Films with (110) faces: calculated work function and density of states near the Fermi level

The table below lists the work function and density of states near the Fermi level of 14 films with (110) faces. All values were calculated with LDA in SIESTA 5.4.2. Before these calculations, the structures were relaxed with a different method, r2SCAN.

| crystal | crystal structure | film | work function (eV) | DOS within 0.2 eV of the Fermi level (states/eV per atom) |
|---|---|---|---|---|
| ZrAg5(110) | P4/mmm | 8.3 Å | 4.075 | 0.618 |
| Mg2TaPt3(110) | P4/mmm | 8.1 Å | 4.379 | 0.581 |
| ZnNi(110) | P4/mmm | 5.7 Å | 4.572 | 0.515 |
| ScAg(110) | CsCl type | 7.2 Å | 3.202 | 1.226 |
| Sc5NiAg4(110) | P4/mmm | 9.3 Å | 3.190 | 0.984 |
| Si3C(110) | Imm2 | 9.7 Å | 4.646 | 0.161 |
| Ti4CO(110) | I4_1md | 4.9 Å | 2.835 | 1.379 |
| Nb2PtRu(110) | P4/mmm | 6.0 Å | 4.492 | 1.065 |
| NbAlCo2(110) | P4/mmm | 7.8 Å | 4.390 | 1.110 |
| CoNiSiGe(110) | Pmm2 | 6.7 Å | 4.802 | 0.646 |
| HfTaB2(110) | P4/mmm | 9.3 Å | 5.044 | 0.600 |
| AlNiCu(110) | I4mm | 10.3 Å | 4.907 | 0.479 |
| NiH(110) | rock salt | 3.9 Å | 4.266 | 1.024 |
| RuMoSi(110) | half-Heusler | 4.1 Å | 4.476 | 0.944 |

Among the crystals in the table, Ti4CO(110) has the highest density of states near the Fermi level (1.379 states/eV per atom) and Si3C(110) has the lowest density of states near the Fermi level (0.161 states/eV per atom). Looking down the table, one sees that the work function mostly runs opposite to the density of states near the Fermi level: crystals with a higher density of states near the Fermi level usually have a smaller work function.

Nb2PtRu(110) is an exception to this trend: its density of states near the Fermi level is higher than that of ZrAg5(110) (1.065 states/eV per atom against 0.618 states/eV per atom), yet its work function is larger (4.492 eV against 4.075 eV). The tendency is broken again by NbAlCo2(110) and Sc5NiAg4(110). For NbAlCo2(110) we find a higher density of states near the Fermi level than for Sc5NiAg4(110), namely 1.110 states/eV per atom against 0.984 states/eV per atom, and yet a work function of 4.390 eV, which is larger than the 3.190 eV found for Sc5NiAg4(110).